The following table lists 12 crystals of three elements together with their formation energy, density and mean nearest-neighbour distance, values that were obtained from PET-OMat-S calculations carried out in UPET. Unlike the other columns, the mean atomic mass is not calculated but simply follows from the formula of each crystal.

```
crystal               mean atomic mass (u)  formation energy (eV/atom)  density (g/cm³)  mean nearest-neighbour distance (Å)
WSiC2 (P6_3mc)                          59                       0.282             8.36                                 1.94
Sn6BiAs3 (R-3m)                        115                       0.162             5.71                                 2.96
NbCo2Ag (Pm-3m)                         80                       0.133             9.29                                 2.57
Mn6GaSn (P-6m2)                         65                       0.054             8.13                                 2.54
Fe6Co5Ni (Cmmm)                         57                      -0.033             8.30                                 2.46
WMoN (R3m)                              98                      -0.230            13.38                                 2.16
MnZnTe2 (R3m)                           94                      -0.286             5.05                                 2.70
Cs2AgBi (Cmcm)                         146                      -0.334             5.21                                 3.38
Ga2Pt9Sn (P-3m1)                       168                      -0.415            17.65                                 2.78
Ta2NbC3 (Cmmm)                          82                      -0.603            12.03                                 2.23
YNiSb (half-Heusler)                    90                      -0.905             6.97                                 2.75
NbV2N3 (P-3m1)                          39                      -0.981             6.87                                 2.09
```

The highest formation energy in the table is found for WSiC2, namely 0.282 eV/atom, and the lowest for NbV2N3, namely -0.981 eV/atom. No clear relation between the mean atomic mass and the formation energy emerges from these results.